**The distance to the site's neighbours and change in volume per atom of point defects in crystals that contain sulfur**

UPET was used with PET-OMat-S to calculate the distance to the site's neighbours and change in volume per atom of 12 point defects in crystals that contain sulfur. The table gives the results.

<table>
<tr><th>crystal</th><th>crystal structure</th><th>defect</th><th>mean distance to neighbours (Å)</th><th>change in volume (%)</th></tr>
<tr><td>K2S</td><td>antifluorite</td><td>Se-doped, cell of 24 atoms</td><td>3.3055</td><td>1.35</td></tr>
<tr><td>BaLaAlS4</td><td>P2_1/m</td><td>Si-doped, cell of 28 atoms</td><td>2.1343</td><td>-0.38</td></tr>
<tr><td>Nb3S4</td><td>P6_3/m</td><td>Te-doped, cell of 28 atoms</td><td>2.7825</td><td>3.68</td></tr>
<tr><td>Zn3CdSe2S2</td><td>P3m1</td><td>N-doped, cell of 32 atoms</td><td>2.0132</td><td>-2.46</td></tr>
<tr><td>ZnHgS2</td><td>Cm</td><td>Cd-doped, cell of 36 atoms</td><td>2.5869</td><td>-0.15</td></tr>
<tr><td>SiS2</td><td>I-42d</td><td>Sb-doped, cell of 24 atoms</td><td>2.5053</td><td>4.30</td></tr>
<tr><td>Ge4SeS3</td><td>Cm</td><td>Ga-doped, cell of 32 atoms</td><td>2.8671</td><td>6.10</td></tr>
<tr><td>NaCrS2</td><td>R-3m</td><td>Ni-doped, cell of 28 atoms</td><td>2.4277</td><td>-0.47</td></tr>
<tr><td>ZnAg2SiS4</td><td>Pc</td><td>As-doped, cell of 32 atoms</td><td>2.4588</td><td>0.97</td></tr>
<tr><td>BeS</td><td>zinc blende</td><td>12.5% Br</td><td>2.5771</td><td>4.05</td></tr>
<tr><td>AgGaS2</td><td>I-42d</td><td>Ge-doped, cell of 32 atoms</td><td>2.3070</td><td>0.27</td></tr>
<tr><td>Cu2ZnSnS4</td><td>I-42m</td><td>Pt-doped, cell of 40 atoms</td><td>2.3707</td><td>0.82</td></tr>
</table>

The distance to the site's neighbours ranges from 2.0132 Å for N-doped Zn3CdSe2S2 to 3.3055 Å for Se-doped K2S. Crystals with a larger distance to the site's neighbours mostly have a larger change in volume per atom as well. Check Se-doped K2S and Sb-doped SiS2 for yourself. Se-doped K2S has the larger distance to the site's neighbours (3.3055 Å, against 2.5053 Å for Sb-doped SiS2), yet its change in volume per atom (1.35 %) is smaller than that of Sb-doped SiS2 (4.30 %). Cd-doped ZnHgS2 and BeS with 12.5% Br have nearly the same distance to the site's neighbours, 2.5869 Å and 2.5771 Å. Their change in volume per atom differs clearly, -0.15 % against 4.05 %.